Density of states near the Fermi level, mean nearest-neighbour distance and density across a set of crystals that contain titanium

For 18 crystals that contain titanium, the density of states near the Fermi level, mean nearest-neighbour distance and density were calculated with r2SCAN using the unnamed plane-wave code, and the results are collected in the following table.

| crystal | structure | DOS within 0.2 eV of the Fermi level (states/eV per atom) | mean nearest-neighbour distance (Å) | density (g/cm³) |
|---|---|---|---|---|
| Ti2Nb | Cmcm | 1.22 | 2.7588 | 5.94 |
| Ti2Pd | P4/nmm | 1.19 | 2.6805 | 6.89 |
| Ti2ZnPd | P4/mmm | 1.00 | 2.7136 | 7.20 |
| Ti3Ru | Cmcm | 0.89 | 2.6423 | 6.52 |
| TiTaNbRu3 | P4mm | 0.73 | 2.6677 | 11.27 |
| TiWSiC | Pmm2 | 0.70 | 2.2883 | 8.53 |
| Ti2ZnSn | Pmmm | 0.68 | 2.7823 | 6.78 |
| Ti2Ge | P-62m | 0.56 | 2.6110 | 5.74 |
| Ti2VWSi4 | Pmm2 | 0.52 | 2.5665 | 6.43 |
| Ti2Ga3 | P4/m | 0.49 | 2.6335 | 6.54 |
| Ti2TaPd3Ge3 | Amm2 | 0.46 | 2.5504 | 9.63 |
| TiNiGe2 | Pmn2_1 | 0.44 | 2.4395 | 7.10 |
| Ti5Ru4W | P4/mmm | 0.43 | 2.6623 | 9.33 |
| TiTaNbN3 | I4mm | 0.43 | 2.1343 | 9.76 |
| Ti3NbCN3 | P4mm | 0.39 | 2.1090 | 6.04 |
| ZrTi3N4 | P-6m2 | 0.33 | 2.1547 | 5.96 |
| Hf2TiCN2 | Imm2 | 0.31 | 2.2102 | 10.94 |
| ZrTi2C3 | I4/mmm | 0.13 | 2.1473 | 5.50 |

The mean nearest-neighbour distance ranges from 2.1090 Å for Ti3NbCN3 to 2.7823 Å for Ti2ZnSn. On the whole, the mean nearest-neighbour distance follows the density of states near the Fermi level, with crystals of higher density of states near the Fermi level mostly showing a larger mean nearest-neighbour distance. The trend does not hold for every pair. For TiWSiC the density of states near the Fermi level is 0.70 states/eV per atom, higher than the 0.43 states/eV per atom of Ti5Ru4W, but the mean nearest-neighbour distance of TiWSiC is 2.2883 Å, which is smaller than the 2.6623 Å found for Ti5Ru4W.